Calculated distance to the site's neighbours and change in volume per atom of point defects in crystals that contain indium

Calculations with LDA in CP2K gave distance to the site's neighbours and change in volume per atom for 11 point defects in crystals that contain indium. The results are listed below.

```
crystal     crystal structure                                              defect  mean distance to neighbours (Å)  change in volume (%)
Ga2In3P5                I-4m2                                              20% Te                            2.781                  9.90
AlInCdO4                  R3m  6.25% Cl, +1.5% biaxial strain in the (0001) plane                            2.258                  4.23
In5AgSe8                P-42m                          Pb-doped, cell of 28 atoms                            2.803                  0.34
Ga2In2As3P                R3m                                            8.33% Ge                            2.510                 -0.07
GaIn2As3                I-4m2                                              10% Cd                            2.577                 -0.40
GaIn2P3                  P3m1                          Cd-doped, cell of 24 atoms                            2.484                 -0.44
AlInSbAs                 P3m1                          Ge-doped, cell of 36 atoms                            2.550                 -0.69
InSb                 wurtzite                                            12.5% Cd                            2.753                 -0.86
ZnIn2Se4                  I-4    25% Cd, +0.75% biaxial strain in the (001) plane                            2.609                 -1.55
Ga3InSe2S2               P3m1                                            16.7% Ge                            2.659                 -1.68
In5As2P3                I-4m2                                              20% Si                            2.368                 -5.34
```

Pb-doped In5AgSe8 has the largest distance to the site's neighbours in the table, 2.803 Å. The smallest distance to the site's neighbours belongs to AlInCdO4 with 6.25% Cl, with 2.258 Å. The change in volume per atom varies without clear relation to the distance to the site's neighbours. For the 3 crystals that contain selenium, the distance to the site's neighbours averages 2.690 Å. For the remaining crystals it averages 2.535 Å.